**Computed distance to the site's neighbours and change in volume per atom of point defects in crystals that contain silicon**

This memo reports distance to the site's neighbours and change in volume per atom for 15 point defects in crystals that contain silicon. All values come from PBEsol calculations in ABINIT 10.8.3.

```
crystal     crystal structure                                           defect  mean distance to neighbours (Å)  change in volume (%)
Si3N4                   I-43d                        O-doped, cell of 28 atoms                             1.82                  0.80
SiC               zinc blende                       Ge-doped, cell of 32 atoms                             1.96                  0.93
Si2GeC                   P3m1                                            25% P                             2.25                 -1.58
Si4SnC5                  P3m1                       As-doped, cell of 40 atoms                             2.26                  3.49
VCoSi            half-Heusler                                           25% Ti                             2.39                  2.01
SiSn3C4                 P-43m                        P-doped, cell of 32 atoms                             2.41                  3.35
Si7Ge5                   P3m1                                           20% Al                             2.50                  0.53
Si3C                    P-4m2                                         16.7% Sb                             2.50                  7.98
Sr6SiGeO2                Imm2                                            25% N                             2.50                  1.23
ZrSi                     Pnma  25% Al, −1.6% biaxial strain in the (001) plane                             2.72                  1.90
Ti3MoSi4                   Pm                                           25% Sn                             2.74                  9.61
TiSi                     Cmmm                                           25% Ge                             2.75                  2.59
CaSi                     Cmcm                                           25% Sb                             2.77                  5.90
TiWSi2                  P-6m2                                           25% Ga                             2.82                  1.36
Zr3Ru2WSi3               Amm2                                         16.7% Hf                             2.85                 -0.34
```

At 9.61 %, the change in volume per atom of Ti3MoSi4 with 25% Sn is the largest in the set. Si2GeC with 25% P has the smallest, -1.58 %. Across the table, the distance to the site's neighbours and the change in volume per atom vary without a clear connection. Crystals that contain germanium, 3 in all, average 0.06 % in change in volume per atom, against 3.30 % for the remainder.